For 13 crystals of space group R-3m, the table gives the formation energies as obtained from PBE calculations carried out with VASP. No calculation enters the mean atomic mass. It follows from the formula of each crystal.

\begin{tabular}{lrr}
\hline
crystal & mean atomic mass (u) & formation energy (eV/atom) \\
\hline
Mn3SnAs & 72 & 0.279 \\
CaLi4ZnSn2 & 46 & -0.363 \\
ScTlS2 & 78 & -1.369 \\
Y2Cr17C3 & 50 & 0.008 \\
Tb2Fe17C3 & 59 & -0.081 \\
Cu3Au3Sn2 & 127 & 0.031 \\
Mg4Cd3O7 & 39 & -1.937 \\
HfTa & 180 & 0.173 \\
Ni3Sb & 74 & 0.368 \\
Li2Pd3Se8S & 71 & -0.308 \\
Y2Sc2Al3N7 & 32 & -1.384 \\
CoPdRu2Si8 & 49 & -0.306 \\
HfV2Ni9 & 67 & -0.289 \\
\hline
\end{tabular}

The formation energy ranges from −1.937 eV/atom for Mg4Cd3O7 to 0.368 eV/atom for Ni3Sb. Crystals with a higher mean atomic mass tend to have a higher formation energy as well, although the trend is not without exceptions. An exception is found in ScTlS2 and Y2Cr17C3, where the crystal with the higher mean atomic mass, ScTlS2 (78 u against 50 u), has the lower formation energy, −1.369 eV/atom against 0.008 eV/atom.